Calculated defect formation energy and outward shift of the neighbours of point defects in crystals that contain silicon

This table gives calculated values of defect formation energy and outward shift of the neighbours for 12 point defects in crystals that contain silicon. The calculations were done with PET-OMat-S in UPET.

```
crystal     crystal structure                                                                  defect  defect formation energy (eV)  mean outward shift of neighbours (Å)
SiC                    P6_3mc                               C vacancy (site 2 of 2), cell of 31 atoms                          3.54                                  0.04
Si8Ge3Sn                 P3m1                              Ge vacancy (site 2 of 3), cell of 35 atoms                          3.48                                 −0.33
ZrSiS                  P4/nmm                                             S vacancy, cell of 23 atoms                          3.41                                  0.05
Co3Si2                  P-6m2                    Co vacancy (next to 5 Co and 6 Si), cell of 29 atoms                          1.31                                 −0.01
ZrCo2Si2               I4/mmm                                            Co vacancy, cell of 24 atoms                          1.31                                 −0.26
Pt8Si3Ge                 C2/m                       Ge-on-Si antisite (site 2 of 2), cell of 24 atoms                          0.96                                  0.05
TiVCo2Si2              Pmn2_1                       Si-on-Co antisite (site 2 of 2), cell of 24 atoms                          0.93                                  0.13
SiGe2Sn3N8                 Pm                       Sn-on-Ge antisite (site 1 of 2), cell of 28 atoms                          0.62                                  0.14
CoNi3Si8               I4/mmm                                     Co-on-Si antisite, cell of 24 atoms                          0.55                                  0.14
NiSi2                  I4/mmm  Si vacancy, −0.75% biaxial strain in the (001) plane, cell of 23 atoms                          0.31                                  0.03
Si4Ge3Sn                 P3m1                                     Si-on-Sn antisite, cell of 32 atoms                         −0.39                                 −0.16
SiSnC2                 P6_3mc                                     Si-on-Sn antisite, cell of 32 atoms                         −2.16                                 −0.19
```

Of the crystals in the table, the C vacancy in SiC has the highest defect formation energy, at 3.54 eV, and the Si-on-Sn antisite in SiSnC2 has the lowest, at −2.16 eV. There is no clear link between the defect formation energy and the outward shift of the neighbours among these crystals. Two crystals can share nearly the same defect formation energy and still differ in outward shift of the neighbours: the C vacancy in SiC has 3.54 eV and 0.04 Å, while the Ge vacancy in Si8Ge3Sn has 3.48 eV and −0.33 Å. The defects are neutral, and their energies are for atoms exchanged with the pure elements.